Below, the gap between filled and empty levels, distance to the site's neighbours, substitution energy and change in volume per atom of 11 antimony-doped crystals that contain phosphorus are shown. These values were obtained from PBE calculations in VASP.

```
crystal	crystal structure	defect	gap between filled and empty levels (eV)	mean distance to neighbours (Å)	substitution energy (eV)	change in volume (%)
In2AsP	P-4m2	Sb-doped, cell of 32 atoms	0.0	2.7992	0.5	1.4
InP	zinc blende	Sb-doped, cell of 32 atoms	0.3	2.7830	0.5	1.7
Ga3In3As2P4	P3m1	Sb-doped, cell of 36 atoms	0.0	2.7654	0.7	1.4
GaInAsP	Pm	Sb-doped, cell of 24 atoms	0.0	2.7317	0.5	2.1
Al4In3As2P5	Cm	Sb-doped, cell of 28 atoms	0.8	2.7156	0.8	1.6
Al2In3P5	R3m	Sb-doped, cell of 30 atoms	0.7	2.7056	1.1	2.3
Ga5AsP4	I-4	Sb-doped, cell of 40 atoms	1.2	2.6049	0.7	1.2
Al5GaAs3P3	Cm	Sb-doped, cell of 24 atoms	1.1	2.6014	0.9	2.1
Ga3InP4	R3m	Sb-doped, cell of 32 atoms	0.6	2.5888	0.9	2.4
AlGa3P4	P-4m2	Sb-doped, cell of 32 atoms	1.3	2.5802	1.0	2.3
Na3PSe4	P-42_1c	Sb-doped, cell of 32 atoms	1.0	2.5134	0.3	2.2
```

A mean gap between filled and empty levels of 0.3 eV is obtained for the 7 crystals that contain indium. The remaining crystals give 1.1 eV. Crystals with a larger gap between filled and empty levels mostly have a smaller distance to the site's neighbours. This is a tendency, not a strict rule. Sb-doped InP is an exception. Its gap between filled and empty levels is larger than that of Sb-doped GaInAsP (0.3 eV against 0.0 eV). Yet its distance to the site's neighbours, 2.7830 Å, is larger than that of Sb-doped GaInAsP, 2.7317 Å. Neutral defects are considered. The energies are for atoms exchanged with the pure elements.